We calculated the band gap and electron affinity of 13 films with (11-20) faces with PBE. The runs were done in CP2K. The table shows the results. Relaxation of the structures was done earlier, with r2SCAN.

<table>
<tr><th>crystal</th><th>crystal structure</th><th>film</th><th>band gap (eV)</th><th>electron affinity (eV)</th></tr>
<tr><td>LuYO3(11-20)</td><td>P3m1</td><td>7.3 Å</td><td>2.67</td><td>1.68</td></tr>
<tr><td>KSrCO3F(11-20)</td><td>P-6m2</td><td>7.8 Å</td><td>3.49</td><td>1.84</td></tr>
<tr><td>MgSiN2(11-20)</td><td>R-3m</td><td>8.5 Å</td><td>2.50</td><td>2.32</td></tr>
<tr><td>KYS2(11-20)</td><td>R-3m</td><td>4.1 Å</td><td>3.04</td><td>2.33</td></tr>
<tr><td>Al2O3(11-20)</td><td>R3m</td><td>10.6 Å</td><td>3.45</td><td>3.12</td></tr>
<tr><td>Na2PdC2(11-20)</td><td>P-3m1</td><td>6.7 Å</td><td>0.51</td><td>3.45</td></tr>
<tr><td>In2AsP(11-20)</td><td>R3m</td><td>4.2 Å</td><td>1.74</td><td>3.60</td></tr>
<tr><td>LuGaO3(11-20)</td><td>R3c</td><td>10.8 Å</td><td>2.79</td><td>3.80</td></tr>
<tr><td>Ga4SbAsP2(11-20)</td><td>R3m</td><td>8.1 Å</td><td>1.02</td><td>3.87</td></tr>
<tr><td>CdPbSeS(11-20)</td><td>P3m1</td><td>8.1 Å</td><td>1.45</td><td>3.92</td></tr>
<tr><td>MgCdS2(11-20)</td><td>P3m1</td><td>12.2 Å</td><td>2.30</td><td>4.01</td></tr>
<tr><td>Hg5Te2S3(11-20)</td><td>R3m</td><td>8.8 Å</td><td>1.04</td><td>4.13</td></tr>
<tr><td>GaInSb2(11-20)</td><td>R3m</td><td>6.8 Å</td><td>0.15</td><td>4.48</td></tr>
</table>

The electron affinity is largest for GaInSb2(11-20) (4.48 eV) and smallest for LuYO3(11-20) (1.68 eV). Crystals with a larger band gap mostly have a smaller electron affinity. One exception is MgCdS2(11-20). It has a larger band gap than Na2PdC2(11-20) (2.30 eV against 0.51 eV), but a larger electron affinity (4.01 eV against 3.45 eV). Compare KSrCO3F(11-20) (band gap 3.49 eV) with Al2O3(11-20) (band gap 3.45 eV). The band gap is nearly the same. The electron affinity is not: 1.84 eV against 3.12 eV. The 3 crystals that contain gallium have a mean electron affinity of 4.05 eV. The others have a mean of 3.04 eV.